Computed formation energy, Young's modulus, volume per atom and transverse speed of sound of selected crystals that contain nitrogen

The table lists the formation energy, Young's modulus, volume per atom and transverse speed of sound of 14 crystals that contain nitrogen, calculated with SevenNet-0+D3(BJ) in SevenNet.

```
crystal              formation energy (eV/atom)  Young's modulus (GPa)  volume per atom (Å³)  transverse speed of sound (km/s)
Hf4SN4O (Cm)                              -1.75                  38.76                  19.9                              1.52
ZnSnN2 (P2_1/c)                           -0.03                 130.34                  14.3                              2.82
GaInN2 (P3m1)                             -0.25                 166.07                  13.6                              3.11
Y4AlGaIn4N10 (P2/m)                       -0.81                 166.50                  12.6                              3.01
Y2InN3 (Immm)                             -1.23                 194.49                  14.0                              3.38
Lu2InN3 (Immm)                            -1.37                 214.83                  13.0                              2.80
ScAlInN3 (P3m1)                           -1.01                 222.64                  10.8                              3.81
Mg4Si3GeN8 (P1)                           -1.20                 227.49                  10.9                              5.04
YScInN3 (Cmmm)                            -1.28                 233.24                  12.9                              3.81
Ga2InN3 (Immm)                            -0.08                 234.97                  10.8                              3.44
Hf5SiN8 (F-43m)                           -1.66                 246.20                  12.2                              3.05
GaAlN2 (P3m1)                             -1.08                 256.40                  10.9                              4.60
YSc4GaN6 (Cm)                             -1.72                 267.98                  11.6                              4.54
Al2InN3 (Immm)                            -0.73                 305.83                   9.8                              4.55
```

The transverse speed of sound of Mg4Si3GeN8, 5.04 km/s, is the highest transverse speed of sound in the set. At the other end lies Hf4SN4O, with 1.52 km/s. For the majority of entries, a larger volume per atom is accompanied by a lower transverse speed of sound. The tendency does not hold for Y2InN3 relative to Y4AlGaIn4N10: with 14.0 Å³ against 12.6 Å³, Y2InN3 has the larger volume per atom, but its transverse speed of sound of 3.38 km/s is higher than that of Y4AlGaIn4N10, 3.01 km/s. Likewise, YSc4GaN6 has a larger volume per atom than Ga2InN3 (11.6 Å³ and 10.8 Å³, respectively), while the transverse speed of sound of YSc4GaN6 (4.54 km/s) is higher than that of Ga2InN3 (3.44 km/s).